# Calculation of Debye temperature, minimum optical phonon frequency and Young's modulus for crystals of space group Cm

For 6 crystals of space group Cm, the Debye temperature, minimum optical phonon frequency and Young's modulus were calculated with CHGNet 0.3.0 using the chgnet package, and the values are given below.

```
crystal    elastic Debye temperature (K)  min. optical phonon at Γ (cm⁻¹)  Young's modulus (GPa)
MgCdCu4O6                         180.56                            58.33                     24
CdCo2O3                           254.68                            47.05                     52
MgCdCo4O6                         292.57                            77.42                     58
Hf2TiNbO8                         294.66                            19.25                     77
W3MoO12                           376.27                            47.40                    122
Ta3SbN4O4                         339.89                            58.03                    127
```

A tendency is seen for the Debye temperature to rise with the Young's modulus: a higher Young's modulus mostly goes with a higher Debye temperature. An exception is found in Ta3SbN4O4 and W3MoO12: the Young's modulus of Ta3SbN4O4 is higher (127 GPa against 122 GPa), yet its Debye temperature is lower (339.89 K against 376.27 K). For the 3 entries that contain cadmium, the mean Young's modulus comes to 45 GPa. The other entries give a mean of 109 GPa. The Young's modulus ranges from 24 GPa for MgCdCu4O6 to 127 GPa for Ta3SbN4O4.